### Calculated volume per atom, elastic constant C11 and elastic constant C12 of crystals that contain sodium

For 12 crystals that contain sodium I calculated the volume per atom, elastic constant C11 and elastic constant C12 with PET-OMat-S, running the calculations in UPET 0.3.1. The table lists the results.

| crystal | structure | volume per atom (Å³) | C11 (GPa) | C12 (GPa) |
|---|---|---|---|---|
| NaNbS2 | P6_3/mmc | 18.24 | 148.61 | 60 |
| NaTiIN | R3m | 18.73 | 142.94 | 53 |
| NaFeAs2O6 | R3 | 12.88 | 135.64 | 108 |
| NaAu2 | P6/mmm | 19.72 | 109.97 | 58 |
| NaCu4Se4 | P-3m1 | 19.81 | 82.14 | 48 |
| NaLiCu2Te2 | P-3m1 | 21.25 | 80.96 | 37 |
| NaCdCuTe2 | P-4m2 | 29.10 | 57.66 | 20 |
| Cs2NaYF6 | Fm-3m | 19.41 | 49.12 | 22 |
| Na3NbS4 | I-43m | 23.42 | 40.72 | 12 |
| NaLi2CuMoSe4 | P-42m | 25.00 | 39.55 | 19 |
| NaYBr2Cl2 | R3m | 28.70 | 35.58 | 27 |
| Na3NbSe4 | I-43m | 26.67 | 30.25 | 11 |

Of all the crystals here, NaFeAs2O6 has the highest elastic constant C12 (108 GPa) and Na3NbSe4 the lowest elastic constant C12 (11 GPa). I see a tendency for crystals with a higher elastic constant C12 to have a higher elastic constant C11 too, with some exceptions. Against this tendency, the elastic constant C11 of NaYBr2Cl2 (35.58 GPa) is lower than that of NaCdCuTe2 (57.66 GPa), although NaYBr2Cl2 has a higher elastic constant C12 (27 GPa against 20 GPa).